Work function and maximum atomic spin moment of films with (110) faces

The table lists work function and maximum atomic spin moment for 12 films with (110) faces. All values were calculated with PBE in SIESTA 5.4.2. All crystals were relaxed with PBEsol first.

| crystal | crystal structure | film | work function (eV) | max. spin moment of an atom (μB) |
|---|---|---|---|---|
| NiCuO4(110) | Imma | 4.0 Å | 6.599 | 0.34 |
| MnCoNiPt(110) | Pmm2 | 4.3 Å | 4.786 | 3.74 |
| CoNiPdPt(110) | P4mm | 5.6 Å | 4.766 | 2.11 |
| NiPd(110) | – | 8 Å, Ni at the surface | 4.740 | 0.89 |
| MnFe2Ni3(110) | Pmmm | 8.1 Å | 4.623 | 3.74 |
| CoRu(110) | P4/mmm | 10.8 Å | 4.564 | 1.03 |
| CoNiPd(110) | I4mm | 5.5 Å | 4.552 | 1.99 |
| FeCo2Ge(110) | Heusler | 8.0 Å | 4.537 | 3.02 |
| Fe2NiRu(110) | P4/mmm | 4.2 Å | 4.434 | 2.76 |
| VNiSi(110) | half-Heusler | 5.7 Å | 4.356 | 0.81 |
| MnGa(110) | P4/mmm | 7.6 Å | 4.327 | 3.06 |
| Ni(110) | fcc | 7.3 Å | 4.146 | 0.77 |

Averaged over the 3 crystals that contain manganese, the maximum atomic spin moment comes to 3.51 μB. Over the others it comes to 1.52 μB. No clear link between maximum atomic spin moment and work function appears here.